# Calculated distance to the site's neighbours and change in volume per atom of point defects in crystals that contain oxygen

For 17 point defects in crystals that contain oxygen, the table lists the distance to the site's neighbours and change in volume per atom as computed with PBE. I ran all calculations in SIESTA 5.4.2.

```
crystal    crystal structure                                                             defect  mean distance to neighbours (Å)  change in volume (%)
Ti3WO8                  Cmmm                                         Hf-doped, cell of 24 atoms                             2.09                   2.3
ZrTiO4                 I-4m2                                         Si-doped, cell of 30 atoms                             1.85                  -2.2
ZnCdO2                  P3m1                  5.56% N, −2.4% biaxial strain in the (0001) plane                             2.12                   0.2
RuWO4                   Cmmm                                                              25% P                             2.37                  23.4
SiO2                      C2                                                             25% Al                             1.77                  10.6
MgZnO2                  P3m1                                                           12.5% Ga                             1.94                   1.1
RbKSn2O3                R-3m                   12.5% Sb, +1% biaxial strain in the (0001) plane                             2.05                  -0.9
Ba2NbFeO6             P4/mmm                                                            8.33% N                             1.98                  -1.5
HfSn3O8                 P2/m                                                            6.25% N                             2.15                   0.9
SrTiO3                P4/mmm  Bi-doped, +1% biaxial strain in the (001) plane, cell of 30 atoms                             2.77                  -0.4
CdO                rock salt                                          F-doped, cell of 32 atoms                             2.48                   1.2
CuOsO3                  R-3c                                         Ag-doped, cell of 40 atoms                             2.18                   1.2
WO3                   P4/ncc                                                              25% V                             1.82                  -0.2
KLaTi2O6                Amm2                                                            8.33% F                             2.17                   0.8
ZrO2                  P2_1/c                                         Cl-doped, cell of 24 atoms                             2.59                   3.8
SiSn3O8                  R-3                                         Sb-doped, cell of 24 atoms                             2.17                   1.7
CdHClO                P6_3mc                                          F-doped, cell of 32 atoms                             1.07                   3.0
```

The change in volume per atom does not follow the distance to the site's neighbours in any clear way here. In terms of change in volume per atom, RuWO4 with 25% P (23.4 %) and Si-doped ZrTiO4 (-2.2 %) mark the two ends of the set.